# Computed maximum shift of a host atom and outward shift of the neighbours of sulfur vacancies

This entry collects maximum shift of a host atom and outward shift of the neighbours of 9 sulfur vacancies, each obtained with rev-vdW-DF2 in VASP 6.6.1.

\begin{tabular}{lrrrr}
\hline
crystal & crystal structure & defect & max. shift of a host atom (Å) & mean outward shift of neighbours (Å) \\
\hline
Hf2SeS3 & P3m1 & S vacancy (site 3 of 3), cell of 23 atoms & 0.070 & 0.1 \\
Sn4SeS7 & P3m1 & S vacancy (site 2 of 7), cell of 35 atoms & 0.648 & 0.1 \\
MoSnS4 & P-6m2 & S vacancy (next to 3 Mo), cell of 23 atoms & 0.123 & 0.0 \\
Hf2TiS6 & C2/m & S vacancy (next to 1 Hf and 2 Ti), cell of 26 atoms & 0.358 & 0.3 \\
HfSnS4 & P3m1 & S vacancy (site 3 of 4), cell of 23 atoms & 0.072 & 0.1 \\
PdPtSe3S & P2\_1 & S vacancy, cell of 23 atoms & 0.420 & 0.0 \\
TaWMoS6 & Cm & S vacancy (site 3 of 6), cell of 26 atoms & 0.074 & 0.0 \\
Sn2TeSe2S & Pm & S vacancy, cell of 23 atoms & 0.246 & 0.2 \\
MnNiP2S6 & C2 & S vacancy (site 2 of 3), cell of 29 atoms & 0.328 & -0.2 \\
\hline
\end{tabular}

No clear link between maximum shift of a host atom and outward shift of the neighbours appears among these crystals. The maximum shift of a host atom ranges from 0.070 Å for the S vacancy in Hf2SeS3 to 0.648 Å for the S vacancy in Sn4SeS7.